Listed below are 11 films with (10-10) faces together with their mean nearest-neighbour distance and work function. Each value is the result of a PBEsol calculation performed in CP2K 2026.2.

```
crystal          crystal structure                    film  mean nearest-neighbour distance (Å)  work function (eV)
YAl2N3(10-10)                P-3m1                   8.1 Å                                 1.94                4.13
WN(10-10)                 wurtzite                  10.0 Å                                 1.98                5.07
Ni3As2P(10-10)                   –   9 Å, P at the surface                                 2.35                5.23
NiAs(10-10)                      –  9 Å, As at the surface                                 2.38                4.74
Ni3SbAs2(10-10)                  –  9 Å, Sb at the surface                                 2.40                4.43
Ni3BiAs2(10-10)                  –  9 Å, Bi at the surface                                 2.42                4.11
NiRu2(10-10)                     –  7 Å, Ni at the surface                                 2.53                5.01
Ru(10-10)                        –  7 Å, Ru at the surface                                 2.60                5.09
PtRu2(10-10)                     –  7 Å, Pt at the surface                                 2.61                5.67
AgAu2Sn(10-10)                   –  8 Å, Ag at the surface                                 2.72                4.57
Sr(10-10)                      hcp                   3.6 Å                                 4.17                2.56
```

Sorting the crystals by mean nearest-neighbour distance does not bring out any consistent trend in the work function. At the two ends of the range in mean nearest-neighbour distance are YAl2N3(10-10), with 1.94 Å, and Sr(10-10), with 4.17 Å.